**Oxygen interstitials and their calculated maximum shift of a host atom and maximum gap near the Fermi level**

This entry collects the maximum shift of a host atom and maximum gap near the Fermi level of 12 oxygen interstitials. The values are results of GFN1-xTB calculations performed with tblite 0.8.0.

```
crystal   crystal structure                                                                      defect  max. shift of a host atom (Å)  max. gap near the Fermi level (eV)
W2SeS3                 P3m1                                            O interstitial, cell of 25 atoms                          1.278                                 0.9
WMoSe2S2              P-6m2                                            O interstitial, cell of 25 atoms                          1.226                                 0.6
AgCl              rock salt                                            O interstitial, cell of 33 atoms                          1.008                                 1.8
Si5PbC6                P3m1                                            O interstitial, cell of 37 atoms                          0.630                                 1.8
SiC                  P6_3mc  O interstitial, +4.5% biaxial strain in the (0001) plane, cell of 33 atoms                          0.497                                 2.0
WMoSe4                P-6m2                                            O interstitial, cell of 25 atoms                          0.461                                 0.7
SiGe2                    Pm                                            O interstitial, cell of 25 atoms                          0.451                                 0.3
WS2                P6_3/mmc    O interstitial, +2% biaxial strain in the (0001) plane, cell of 25 atoms                          0.369                                 1.0
BN                     Fmm2                                            O interstitial, cell of 25 atoms                          0.230                                 3.7
Si5GeN8                  Pm                                            O interstitial, cell of 29 atoms                          0.164                                 4.0
W2Se3S                 P3m1                                            O interstitial, cell of 25 atoms                          0.118                                 1.0
WSe2               P6_3/mmc                                            O interstitial, cell of 25 atoms                          0.113                                 0.9
```

Within this set of crystals, the maximum shift of a host atom shows no evident dependence on the maximum gap near the Fermi level. A mean maximum gap near the Fermi level of 0.8 eV is found for the 6 crystals that contain tungsten, and one of 2.3 eV for all other crystals in the table. At the upper end of the range in maximum gap near the Fermi level stands the O interstitial in Si5GeN8, with 4.0 eV. At the lower end stands the O interstitial in SiGe2, with 0.3 eV.